# Computed electron affinity, minimum direct gap and ionisation energy for a set of films with (10-10) faces

Calculations with PW91 in SIESTA 5.4.2 provided the electron affinity, minimum direct gap and ionisation energy of 7 films with (10-10) faces, which are presented in the following table. All structures were first relaxed using PBE, and the present calculations were performed on these relaxed structures.

```
crystal            crystal structure             film  electron affinity (eV)  minimum direct gap (eV)  ionisation energy (eV)
Li3Al2GaO6(10-10)               P31m           13.9 Å                   4.176                    1.716                   5.892
AlGa5N6(10-10)                  P31m           14.4 Å                   3.853                    2.004                   5.857
CdTe(10-10)                 wurtzite            8.1 Å                   3.818                    1.500                   5.318
Sc2GaN3(10-10)                 P-3m1            5.5 Å                   3.177                    2.167                   5.214
TiTl2As2S6(10-10)                P-3           11.4 Å                   3.911                    0.989                   4.878
Si(10-10)                        R-3  8.9 Å, H-capped                   3.957                    1.187                   4.760
Hf3As2S3(10-10)                P-62m            6.2 Å                   3.247                    0.344                   3.399
```

Of all entries, Sc2GaN3(10-10) has the largest minimum direct gap and Hf3As2S3(10-10) the smallest minimum direct gap, at 2.167 eV and 0.344 eV respectively. For most pairs of crystals in the table, the one with the larger minimum direct gap also has the higher ionisation energy. Sc2GaN3(10-10) and Li3Al2GaO6(10-10) go against this tendency. Sc2GaN3(10-10) has the larger minimum direct gap of the two (2.167 eV against 1.716 eV). Yet its ionisation energy is lower: 5.214 eV against 5.892 eV.